### Worked example with crystals that contain sulfur and their density of states near the Fermi level and mean nearest-neighbour distance

In this example we computed the density of states near the Fermi level and mean nearest-neighbour distance of 8 crystals that contain sulfur. Every calculation used LDA and was run in CP2K 2026.2.

| crystal | DOS within 0.2 eV of the Fermi level (states/eV per atom) | mean nearest-neighbour distance (Å) |
|---|---|---|
| Cd4TeS3 (R-3m) | 0.2 | 2.7288 |
| VMoSe2S2 (P-6m2) | 0.4 | 2.4165 |
| TiMoS4 (P2/m) | 0.5 | 2.3804 |
| Al2CuSnS5 (P3m1) | 0.3 | 2.4110 |
| Ge3SnS4 (Pmmm) | 0.0 | 2.6625 |
| Ti2FeS4 (C2/m) | 0.5 | 2.2750 |
| CoS (P4/nmm) | 1.0 | 2.1413 |
| Cd4TeSeS2 (P4mm) | 0.2 | 2.6614 |

The mean nearest-neighbour distance and the density of states near the Fermi level tended to move in opposite directions. Crystals whose mean nearest-neighbour distance was larger mostly had a density of states near the Fermi level that was lower. The trend did not hold for every pair. Cd4TeS3 had the larger mean nearest-neighbour distance (2.7288 Å against 2.6625 Å), yet its density of states near the Fermi level (0.2 states/eV per atom) was higher than that of Ge3SnS4 (0.0 states/eV per atom). The largest mean nearest-neighbour distance in the table belonged to Cd4TeS3, with 2.7288 Å, and the smallest to CoS, with 2.1413 Å.